# Maximum atomic spin moment and maximum gap near the Fermi level in point defects in crystals that contain oxygen

This entry collects maximum atomic spin moment and maximum gap near the Fermi level for 17 point defects in crystals that contain oxygen. None of the values is measured: I calculated all of them in VASP 6.6.1 with revTPSS. Before these calculations I relaxed the crystal structures with a different method, PBE.

```
crystal     crystal structure                                                                   defect  max. spin moment of an atom (μB)  max. gap near the Fermi level (eV)
MgZnCdO3                P-3m1                                             Mg vacancy, cell of 47 atoms                             0.197                                0.38
MgCd2O3                 P-3m1                                             Cd vacancy, cell of 23 atoms                             0.248                                0.65
Sr2HfTiO6                I4/m                                                P-doped, cell of 40 atoms                             0.318                                0.88
MgZnO2                   P3m1                        16.7% N, +2.4% biaxial strain in the (0001) plane                             0.462                                0.91
CuScO2                   R-3m                                         H interstitial, cell of 29 atoms                             0.197                                0.94
TaNbO5                 Pmc2_1                                                                    10% N                             0.541                                0.98
TaNb2BiO10               Amm2                                               Hf-doped, cell of 28 atoms                             0.175                                1.02
AlFeBi2O6                  R3                                               Sn-doped, cell of 30 atoms                             3.940                                1.13
VAl3O6                     R3                                               Cd-doped, cell of 40 atoms                             1.552                                1.54
Na2PtO3                  Fddd                                               Ga-doped, cell of 24 atoms                             0.215                                1.73
LaHO                   P4/nmm                                                                  12.5% N                             0.483                                1.83
SiGeO4                     C2                                                N-doped, cell of 36 atoms                             0.597                                2.29
Zr3HfO8                 I-42m                                         F interstitial, cell of 25 atoms                             0.431                                2.37
Mg3ZnO4                 Pm-3m                                             Zn vacancy, cell of 31 atoms                             0.134                                2.86
ZrO2                   P2_1/c                                             Zr vacancy, cell of 23 atoms                             0.730                                2.88
LaYO3                      Cm  La vacancy, +4.5% biaxial strain in the (10-10) plane, cell of 29 atoms                             0.422                                3.87
SiO2                       C2                                               Ga-doped, cell of 24 atoms                             0.191                                5.39
```

In this table the maximum atomic spin moment and the maximum gap near the Fermi level show no clear relation. No crystal here exceeds the maximum gap near the Fermi level of Ga-doped SiO2, which is 5.39 eV, and none falls below that of the Mg vacancy in MgZnCdO3, which is 0.38 eV.